Below you'll find 17 crystals of space group P4/mmm with their formation energy, mean nearest-neighbour distance, transverse speed of sound and density of states near the Fermi level. These are calculated values. The method was HSE06, run in the unnamed code.

```
crystal   formation energy (eV/atom)  mean nearest-neighbour distance (Å)  transverse speed of sound (km/s)  DOS within 0.2 eV of the Fermi level (states/eV per atom)
La2CdCu                        -0.25                               3.2431                             1.707                                                      0.879
La2CuAu                        -0.48                               3.2269                             1.669                                                      0.577
TiAlAg2                        -0.04                               2.7956                             2.427                                                      0.386
TaW2Mo3                        -0.11                               2.7326                             3.095                                                      0.380
NbRhIr2                        -0.76                               2.7322                             3.606                                                      0.274
Rh2WMo                         -0.22                               2.7184                             3.529                                                      0.394
Pt2WMo                         -0.24                               2.6928                             2.991                                                      0.553
TiAlPt2                        -1.10                               2.6668                             2.590                                                      0.349
Ta2AlRu3                       -0.75                               2.6655                             2.908                                                      0.516
NbCo2Rh                         0.00                               2.6010                             3.915                                                      0.368
TiAl5Ir                        -0.63                               2.5809                             3.602                                                      0.302
TiAl5Rh                        -0.66                               2.5717                             4.140                                                      0.283
NbAl5Ni4                       -0.67                               2.5128                             3.648                                                      0.264
TiAl5Co                        -0.40                               2.5071                             4.571                                                      0.263
Al3Ni2Ru                       -0.80                               2.5017                             4.042                                                      0.234
Al4Ni3Ru                       -0.80                               2.4994                             3.843                                                      0.257
Al4GaCo5                       -0.38                               2.4363                             4.544                                                      0.227
```

Mean nearest-neighbour distance and transverse speed of sound mostly move in opposite directions. Where the mean nearest-neighbour distance is larger, the transverse speed of sound is usually lower. Against this, NbRhIr2 has a larger mean nearest-neighbour distance than Ta2AlRu3 (2.7322 Å against 2.6655 Å). Its transverse speed of sound, 3.606 km/s, is higher than that of Ta2AlRu3, 2.908 km/s. The series TiAl5Co 4.571 km/s, TiAl5Rh 4.140 km/s, TiAl5Ir 3.602 km/s changes only one element, down the periodic table. The transverse speed of sound falls throughout. The highest transverse speed of sound belongs to TiAl5Co, with 4.571 km/s. The lowest belongs to La2CuAu, with 1.669 km/s. The mean transverse speed of sound is 4.343 km/s for the 3 crystals that contain cobalt. It is 3.128 km/s for all others.